## Point defects in crystals that contain germanium: defect formation energy and maximum gap near the Fermi level

I calculated the defect formation energy and maximum gap near the Fermi level for 6 point defects in crystals that contain germanium with PBE, using VASP, and list the results below.

| crystal | crystal structure | defect | defect formation energy (eV) | max. gap near the Fermi level (eV) |
|---|---|---|---|---|
| Hf2SiGeO8 | I-4 | Si-on-Hf antisite (site 2 of 2), cell of 24 atoms | 6.82 | 2.676 |
| Zr2SiGeO8 | Cmm2 | O vacancy (site 3 of 4), cell of 23 atoms | 4.33 | 2.524 |
| SiGe5N8 | Pm | Ge vacancy (site 4 of 5), cell of 41 atoms | 8.71 | 1.654 |
| SiGeSnN4 | P2_1/m | Ge-on-Sn antisite, cell of 28 atoms | −0.85 | 1.527 |
| GeS2 | – | Ge-on-S antisite, sheet, cell of 36 atoms | 1.48 | 1.300 |
| SiGe | wurtzite | Si-on-Ge antisite, cell of 48 atoms | −0.11 | 0.382 |

Where the maximum gap near the Fermi level is larger, the defect formation energy tends to be higher too. The tendency does not hold for the Si-on-Hf antisite in Hf2SiGeO8 and the Ge vacancy in SiGe5N8. Although the Si-on-Hf antisite in Hf2SiGeO8 has the larger maximum gap near the Fermi level, 2.676 eV compared with 1.654 eV, its defect formation energy of 6.82 eV is lower than the 8.71 eV of the Ge vacancy in SiGe5N8. I find the largest value of defect formation energy for the Ge vacancy in SiGe5N8, 8.71 eV, and the smallest for the Ge-on-Sn antisite in SiGeSnN4, −0.85 eV.